Crystals that contain vanadium and their calculated density of states near the Fermi level, net spin moment per atom and degree of spin polarisation near the Fermi level

Below are the density of states near the Fermi level, net spin moment per atom and degree of spin polarisation near the Fermi level of 11 crystals that contain vanadium. They were calculated with RPBE. The program was VASP. The crystal structures had been relaxed beforehand with a different method, PBEsol. The mean atomic mass is not a result of the calculations. It follows from the formula of each crystal.

| crystal | structure | DOS within 0.2 eV of the Fermi level (states/eV per atom) | net moment per atom (μB) | degree of spin polarisation (%) | mean atomic mass (u) |
|---|---|---|---|---|---|
| VTeO | Pmn2_1 | 0.579 | 0.59 | 44.41 | 64.8 |
| KVTl2F6 | Fm-3m | 0.750 | 0.20 | 100.00 | 61.3 |
| HfVS4 | P-4m2 | 0.531 | 0.17 | 85.13 | 59.6 |
| La2VFeS6 | Fm-3m | 0.890 | 0.38 | 14.42 | 57.7 |
| VSeO | Pmn2_1 | 0.546 | 0.41 | 68.17 | 48.6 |
| La2VAlO6 | P4/mmm | 0.217 | 0.19 | 82.60 | 45.2 |
| KVAg2F6 | Fm-3m | 0.807 | 0.17 | 91.33 | 42.0 |
| Rb2KVF6 | Fm-3m | 0.758 | 0.20 | 100.00 | 37.5 |
| NbVO4 | Imm2 | 0.173 | 0.33 | 82.31 | 34.6 |
| VSO | Pmn2_1 | 0.461 | 0.28 | 46.57 | 33.0 |
| KNa2VF6 | Fm-3m | 0.752 | 0.20 | 100.00 | 25.0 |

In most cases, the crystal with the larger net spin moment per atom has the lower degree of spin polarisation near the Fermi level. KVTl2F6 and HfVS4 go against this tendency. The net spin moment per atom of KVTl2F6 is larger, at 0.20 μB against 0.17 μB. Yet its degree of spin polarisation near the Fermi level is higher, at 100.00 % against 85.13 %.

The tendency also fails for Rb2KVF6 and La2VAlO6. Here Rb2KVF6 has a larger net spin moment per atom (0.20 μB versus 0.19 μB). Its degree of spin polarisation near the Fermi level, however, is higher (100.00 % versus 82.60 %). Consider the 4 crystals that contain potassium. Their net spin moment per atom has a mean of 0.19 μB. The other crystals have a mean net spin moment per atom of 0.34 μB. Take VSO 0.28 μB, VSeO 0.41 μB, VTeO 0.59 μB. These crystals differ in one element only, which moves down its group. The net spin moment per atom rises every time. Calculations of this kind do not show whether these crystals can be made. Some of them exist only on paper.